Calculated volume per atom and Fermi velocity of crystals of two elements

Here we compare 8 crystals of two elements by their volume per atom and Fermi velocity. The values are not measured but calculated, with PBEsol in VASP 6.6.1.

```
crystal	structure	volume per atom (Å³)	mean Fermi velocity (×10⁵ m/s)
NiCu	I4_1/amd	10.79	2.071
LaTl	CsCl type	30.09	2.777
ZrCd	P4/nmm	21.12	3.732
CrCo	P4/mmm	10.42	4.013
MnAu3	Cmmm	16.47	5.774
YBi	rock salt	30.33	7.467
NaIn	Pmmn	26.28	8.009
NiBi	rock salt	19.29	8.495
```

Of all the crystals listed, YBi has the largest volume per atom (30.33 Å³) and CrCo the smallest (10.42 Å³). In this table, Fermi velocity and volume per atom show no clear relation to each other.